### Results for point defects in crystals that contain carbon: defect formation energy, maximum shift of a host atom, outward shift of the neighbours and density of states near the Fermi level

This memo collects calculated defect formation energy, maximum shift of a host atom, outward shift of the neighbours and density of states near the Fermi level for 12 point defects in crystals that contain carbon. The calculations were run with PBE in GPAW 26.7.0.

| crystal | crystal structure | defect | defect formation energy (eV) | max. shift of a host atom (Å) | mean outward shift of neighbours (Å) | DOS within 0.4 eV of the Fermi level (states/eV per atom) |
|---|---|---|---|---|---|---|
| Ge3C | P3m1 | C vacancy, cell of 35 atoms | −0.7 | 1.535 | −0.244 | 0.207 |
| Si3Ge5C4 | Pm | C vacancy (site 4 of 4), cell of 23 atoms | −0.9 | 0.967 | −0.195 | 0.130 |
| Si2GeC | Cm | Si-on-C antisite, +2% biaxial strain in the (10-10) plane, cell of 32 atoms | −1.2 | 0.445 | 0.331 | 0.191 |
| Si3GeC2 | Pmm2 | Si vacancy (site 3 of 4), cell of 23 atoms | 0.2 | 0.406 | 0.307 | 0.183 |
| Si7Ge2C5 | Cm | Ge vacancy (site 1 of 2), cell of 27 atoms | 0.6 | 0.366 | −0.257 | 0.134 |
| MoSiC2 | P-4m2 | C-on-Si antisite, +1% biaxial strain in the (001) plane, cell of 32 atoms | 2.4 | 0.318 | −0.317 | 0.486 |
| Si2C | P3m1 | C-on-Si antisite (next to 4 C), cell of 24 atoms | 3.8 | 0.231 | −0.224 | 0.213 |
| NbSi2C3 | P3m1 | Si-on-Nb antisite, cell of 24 atoms | −0.3 | 0.204 | −0.153 | 0.261 |
| MoSi3C4 | P3m1 | C vacancy (site 3 of 4), cell of 31 atoms | 0.9 | 0.196 | −0.153 | 0.285 |
| Hf3TiC4 | R-3m | Hf vacancy (site 2 of 2), cell of 31 atoms | 9.4 | 0.078 | 0.078 | 0.301 |
| Ta2VC3 | P-3m1 | Ta-on-V antisite, cell of 24 atoms | −0.4 | 0.040 | 0.037 | 0.390 |
| TaNb2C3 | P-3m1 | Nb-on-Ta antisite, cell of 24 atoms | 0.1 | 0.012 | 0.010 | 0.353 |

The maximum shift of a host atom ranges from 0.012 Å for the Nb-on-Ta antisite in TaNb2C3 to 1.535 Å for the C vacancy in Ge3C. The maximum shift of a host atom and the density of states near the Fermi level mostly move in opposite directions. A crystal with a larger maximum shift of a host atom usually has a lower density of states near the Fermi level. One exception: the C vacancy in Ge3C has a larger maximum shift of a host atom than the Ge vacancy in Si7Ge2C5 (1.535 Å against 0.366 Å), while the density of states near the Fermi level of the C vacancy in Ge3C is higher (0.207 states/eV per atom against 0.134 states/eV per atom). Of the crystals in the table, 5 contain germanium. Their mean maximum shift of a host atom is 0.744 Å, while the remaining crystals average 0.154 Å. For these defects, which are neutral, the energies are based on exchanging atoms with the pure elements.